Here we turn to 15 crystals of space group C2/c, whose bulk modulus, volume per atom and Young's modulus were calculated with MACE-MPA-0. All calculations were made in MACE 0.3.16, and the table below sets out the results.

```
crystal     bulk modulus (GPa)  volume per atom (Å³)  Young's modulus (GPa)
Co2Ir                   238.55                  12.2                    316
SnPb2TeS2                40.36                  29.3                     49
TaNbH2O6                 59.21                  13.2                     52
SrC2                     54.50                  19.3                     51
Fe4B3                   222.97                   8.5                    343
SiGe2SnO8               212.87                   9.9                    320
Au2GeO2                  56.34                  16.4                     47
Y2C2N4O                 134.04                  12.6                    122
LiZn2O3                 118.04                   9.6                    137
Co4B3                   235.36                   8.3                    274
Zn3As2O8                 34.86                  15.1                     48
LuYSi2O7                143.56                  13.1                    166
BaCuAgO2                 51.09                  18.3                     43
Cu2GeO2                  56.62                  13.3                     61
Na2Al3AgO6              144.07                  10.3                    178
```

Crystals with a higher Young's modulus tend to have a smaller volume per atom, though the rule is not without exceptions. The tendency does not hold for Co2Ir and LiZn2O3. Here the crystal with the higher Young's modulus, Co2Ir (316 GPa against 137 GPa), has the larger volume per atom: 12.2 Å³ against 9.6 Å³. The largest volume per atom in the table belongs to SnPb2TeS2 (29.3 Å³), the smallest to Co4B3 (8.3 Å³).